**Band gap, ionisation energy and electron affinity across films that contain oxygen**

This covers 10 films that contain oxygen. For each one the table gives band gap, ionisation energy and electron affinity, calculated with PBE0@PBE in GPAW. Before these runs, the structures were relaxed with a different method, PBE.

```
crystal        crystal structure    film  band gap (eV)  ionisation energy (eV)  electron affinity (eV)
In2O3(10-11)                R-3c   9.2 Å          2.938                   8.390                     5.5
GeSnO4(010)               P2_1/c   9.9 Å          3.165                   9.284                     6.1
Ta2O5(010)                  Cmmm  19.7 Å          3.463                   7.239                     3.8
GaInO3(0001)                 R-3  19.1 Å          3.726                   7.839                     4.1
BaHgO2(11-20)               R-3m   6.3 Å          4.122                   5.585                     1.5
HfO2(010)                 P2_1/c   7.8 Å          4.134                   5.391                     1.3
BaLaGaO4(100)               I4mm   9.9 Å          4.229                   5.926                     1.7
LiTaO3(11-20)                R3c   7.8 Å          5.572                   8.580                     3.0
YAlO3(11-20)                R-3c  10.6 Å          6.381                   8.132                     1.8
BeO(100)                P4_2/mnm   9.3 Å          7.987                   8.602                     0.6
```

BeO(100) has the largest band gap, at 7.987 eV. In2O3(10-11) has the smallest, at 2.938 eV. Crystals with a larger band gap mostly have a smaller electron affinity. It's a tendency, not a rule. It doesn't hold for every pair. LiTaO3(11-20) has a band gap of 5.572 eV and BaHgO2(11-20) one of 4.122 eV. Still, the electron affinity of LiTaO3(11-20) (3.0 eV) is larger than that of BaHgO2(11-20) (1.5 eV). There is a further exception in YAlO3(11-20) and HfO2(010). YAlO3(11-20) has the larger band gap (6.381 eV against 4.134 eV), but its electron affinity of 1.8 eV is larger than the 1.3 eV of HfO2(010).